**A worked example: electron–phonon coupling constant, elastic constant C11, formation energy and elastic constant C44 in crystals of three elements**

Here we look at 7 crystals of three elements. For each one, the electron–phonon coupling constant, elastic constant C11, formation energy and elastic constant C44 were computed with PBEsol, using the unnamed code, and the results are collected in the table.

```
crystal   structure  electron–phonon coupling λ  C11 (GPa)  formation energy (eV/atom)  C44 (GPa)
TiMoN2     P6_3/mmc                        0.69      570.0                       -1.14      239.6
NbAlRh2      P4/mmm                        0.56      395.2                       -0.78      133.7
Al4Ni5Cu     P4/mmm                        0.21      196.4                       -0.55      127.6
PdIrO2         R-3m                        0.15      262.6                       -0.38       37.3
TiNbAl2       I-4m2                        0.36      193.1                       -0.33       68.1
AlCuPt2        P3m1                        0.16      323.2                       -0.32       59.0
NbAl2W5       P-4m2                        0.26      507.2                       -0.12      118.5
```

In this table, electron–phonon coupling constant and elastic constant C44 tend to move in the same direction, with a larger electron–phonon coupling constant in most cases pairing with a higher elastic constant C44. Not every pair follows this rule. TiNbAl2 has a larger electron–phonon coupling constant than Al4Ni5Cu (0.36 against 0.21), yet its elastic constant C44 is lower: 68.1 GPa against 127.6 GPa. Start by finding the ends of the range. TiMoN2 has the largest electron–phonon coupling constant in the table, 0.69, and PdIrO2 has the smallest electron–phonon coupling constant, 0.15.